**Results of a calculation of formation energy, maximum zone-centre phonon frequency without LO shift, volume per atom and density for crystals of four elements**

In a series of UPET calculations with PET-OMat-S, the formation energy, maximum zone-centre phonon frequency without LO shift, volume per atom and density were determined for 19 crystals of four elements, and the table summarizes the outcome.

| crystal | formation energy (eV/atom) | max. phonon at Γ, no LO shift (cm⁻¹) | volume per atom (Å³) | density (g/cm³) |
|---|---|---|---|---|
| TiMo2CN2 (P-3m1) | -0.60 | 606.94 | 10.0 | 7.7 |
| TiWCN (P2/m) | -0.67 | 752.91 | 10.0 | 10.7 |
| ZrNb2MoN4 (Cm) | -0.92 | 537.32 | 11.2 | 8.0 |
| ScAlInN3 (P4mm) | -0.82 | 746.32 | 11.2 | 5.7 |
| FeCoNi2Si8 (P4mm) | -0.38 | 370.45 | 13.0 | 4.9 |
| Al4Ni2AgRu (P4/mmm) | -0.47 | 339.48 | 13.5 | 6.7 |
| CaFeCoP2 (I-4m2) | -0.87 | 389.54 | 14.4 | 5.0 |
| Ti3Mn3InAs (Amm2) | -0.13 | 287.06 | 15.4 | 6.7 |
| Li2HfCoP2 (P-4m2) | -0.69 | 358.33 | 16.1 | 5.4 |
| NiCu2Ag3Sn2 (Pmm2) | 0.04 | 183.18 | 16.7 | 9.3 |
| Cd3CoAgPd3 (P4mm) | -0.03 | 181.45 | 17.1 | 10.0 |
| Mn2NiPtSb2 (P-62m) | -0.03 | 227.72 | 17.6 | 9.6 |
| Mg2ZrSnS6 (R3) | -1.09 | 333.12 | 21.6 | 3.5 |
| Mg3CdI2N2 (Cmm2) | -0.53 | 542.57 | 23.0 | 4.2 |
| In2CoAuSn6 (C2) | -0.08 | 190.48 | 24.4 | 8.2 |
| ZnPbSbP (Pmm2) | 0.06 | 274.53 | 29.2 | 6.0 |
| InTlBrCl (P4mm) | -0.94 | 125.63 | 31.6 | 5.7 |
| Mg2ZnHgTe4 (Cm) | -0.58 | 254.58 | 33.8 | 5.1 |
| Cs4SnPbSe6 (Cm) | -0.87 | 246.66 | 43.6 | 4.2 |

The 3 crystals that contain titanium have a mean volume per atom of 11.8 Å³, while the remaining crystals average 21.1 Å³. On the whole, the maximum zone-centre phonon frequency without LO shift is lower where the volume per atom is larger, even if not every pair of crystals follows this pattern. Not all crystals follow the trend, as Mg3CdI2N2 and Ti3Mn3InAs show. The volume per atom is larger for Mg3CdI2N2 (23.0 Å³ versus 15.4 Å³), but the maximum zone-centre phonon frequency without LO shift of Mg3CdI2N2, 542.57 cm⁻¹, is higher than that of Ti3Mn3InAs, 287.06 cm⁻¹. A second departure from this tendency appears for ZnPbSbP and NiCu2Ag3Sn2: although ZnPbSbP has the larger volume per atom (29.2 Å³ against 16.7 Å³), its maximum zone-centre phonon frequency without LO shift of 274.53 cm⁻¹ is higher than the 183.18 cm⁻¹ found for NiCu2Ag3Sn2.